Comparison of point defects in crystals that contain tin by calculated distance to the site's neighbours and substitution energy

Listed below are the distance to the site's neighbours and substitution energy of 12 point defects in crystals that contain tin, as calculated with PBE+D3(BJ) in VASP.

| crystal | crystal structure | defect | mean distance to neighbours (Å) | substitution energy (eV) |
|---|---|---|---|---|
| ZrSn2Se2S4 | P3m1 | Nb-doped, cell of 36 atoms | 2.563 | 1.957 |
| HfSn4Se3S7 | Cm | P-doped, cell of 30 atoms | 2.611 | 1.827 |
| TiSnSeS3 | P3m1 | V-doped, cell of 24 atoms | 2.476 | 1.679 |
| HfSnSe4 | P2/m | As-doped, cell of 24 atoms | 2.672 | 1.547 |
| ReSnS4 | P-6m2 | Cl-doped, cell of 24 atoms | 2.683 | 1.228 |
| Sn4SeS7 | Pm | Bi-doped, cell of 24 atoms | 2.732 | 1.228 |
| SnSe2 | CdI2 type | Ge-doped, cell of 27 atoms | 2.617 | 0.823 |
| PtSnSe2S2 | P2/m | Rh-doped, cell of 24 atoms | 2.455 | −0.157 |
| ZrSnTe2S2 | P3m1 | La-doped, cell of 24 atoms | 2.726 | −0.483 |
| HfSn3SeS7 | Pm | Al-doped, cell of 24 atoms | 2.482 | −0.780 |
| GeSnSe3S | P3m1 | Ta-doped, −1.6% biaxial strain in the (0001) plane, cell of 24 atoms | 2.534 | −1.299 |
| ReSnSeS3 | P3m1 | Ta-doped, cell of 24 atoms | 2.511 | −2.310 |

Within this set, the distance to the site's neighbours cannot be inferred from the substitution energy, as no clear trend connects the two. Values of the substitution energy range from −2.310 eV for Ta-doped ReSnSeS3 to 1.957 eV for Nb-doped ZrSn2Se2S4.

All defects considered are neutral. Their energies are given for atoms exchanged with the pure elements.